# Calculated mean nearest-neighbour distance, bulk modulus and shear modulus for crystals of two elements

Below, the mean nearest-neighbour distance, bulk modulus and shear modulus are listed for 10 crystals of two elements. These values were obtained from calculations with PBE+SOC in SIESTA.

```
crystal,structure,mean nearest-neighbour distance (Å),bulk modulus (GPa),shear modulus (GPa)
MgTe,zinc blende,2.8341,35.0,13.2
MgS,zinc blende,2.4848,53.0,19.1
CsF,zinc blende,2.8540,20.8,3.2
ZrN,rock salt,2.3025,240.4,145.9
BaS,rock salt,3.2241,42.9,25.0
InN,wurtzite,2.2012,109.6,47.2
BaO,rock salt,2.7955,70.7,39.5
HfN,rock salt,2.2725,251.0,142.1
CsF,P6_3/mmc,2.9054,19.0,4.2
InN,zinc blende,2.2035,110.6,47.7
```

The shear modulus and the bulk modulus broadly rise together: the crystals with a higher shear modulus mostly have a higher bulk modulus. Against this tendency, ZrN has a higher shear modulus than HfN (145.9 GPa against 142.1 GPa) and still a lower bulk modulus (240.4 GPa against 251.0 GPa). A mean bulk modulus of 177.9 GPa is found for the 4 crystals that contain nitrogen, compared with 40.2 GPa for the rest.